**Table of density, maximum zone-centre phonon frequency without LO shift, mean nearest-neighbour distance and minimum optical phonon frequency for crystals of space group R-3c that contain oxygen**

I used SevenNet 0.13.0 with SevenNet-l3i5 to calculate the density, maximum zone-centre phonon frequency without LO shift, mean nearest-neighbour distance and minimum optical phonon frequency of 14 crystals of space group R-3c that contain oxygen, and the table lists the results.

```
crystal,density (g/cm³),"max. phonon at Γ, no LO shift (cm⁻¹)",mean nearest-neighbour distance (Å),min. optical phonon at Γ (cm⁻¹)
LaAgO3,7.00,483.58,2.20,-68.41
AgPO3,6.60,519.02,1.92,-445.20
LuAsO3,7.25,522.42,1.98,-240.48
ZrPb4O6,8.98,557.09,2.28,-129.68
TiBiO3,8.19,567.10,2.10,-103.25
In2O3,6.95,569.62,2.16,116.97
KBiO3,6.34,600.49,2.27,42.75
LiWO3,7.21,620.68,1.99,-264.37
Ga2O3,6.18,642.13,1.95,137.82
Ca4ZrO6,3.69,652.64,2.20,84.41
Zn3AuSbO6,6.99,688.92,1.99,-93.52
AlInO3,6.14,697.17,1.96,-151.06
Al2O3,3.87,716.12,1.87,285.86
LiNbO3,4.40,834.19,2.01,-201.83
```

The density is highest for ZrPb4O6 and lowest for Ca4ZrO6, with values of 8.98 g/cm³ and 3.69 g/cm³. As a tendency, the maximum zone-centre phonon frequency without LO shift and the density run in opposite directions: the crystals whose maximum zone-centre phonon frequency without LO shift is higher mostly have a density that is lower. The tendency does not hold for LiWO3 and AgPO3. The maximum zone-centre phonon frequency without LO shift is 620.68 cm⁻¹ for LiWO3 and 519.02 cm⁻¹ for AgPO3, so it is higher for LiWO3, whereas the density of LiWO3 (7.21 g/cm³) is higher than that of AgPO3 (6.60 g/cm³). The phonon frequencies are tabulated below. By the usual convention, a negative value marks an imaginary frequency, which indicates that the structure is not stable in this arrangement.